Calculations with PBE in Quantum ESPRESSO 7.5 supplied the band gaps shown for the 7 crystals that contain zirconium in this table. Structural relaxation was done separately, with PBEsol, prior to the calculations reported here. No calculation lies behind the mean atomic mass, which is determined by the composition given in the formula.

| crystal | structure | mean atomic mass (u) | band gap (eV) |
|---|---|---|---|
| ZrHf3O8 | Amm2 | 62.9 | 4.5 |
| BaSrZrTiO6 | I-4 | 46.0 | 2.6 |
| ZrSiO4 | I4_1/a | 30.6 | 4.3 |
| ZrHfGe2O8 | P422 | 45.2 | 3.8 |
| ZrTiSi2 | Pmn2_1 | 48.8 | 0.0 |
| ZrHfTi2O8 | Pm | 41.1 | 2.8 |
| Zr2HfTiO8 | Pmm2 | 44.7 | 2.4 |

Within this table there is no discernible connection between the mean atomic mass and the band gap. The band gap ranges from 0.0 eV for ZrTiSi2 to 4.5 eV for ZrHf3O8. Separating out the 4 crystals that contain titanium gives a mean band gap of 1.9 eV for that group and 4.2 eV for the remainder.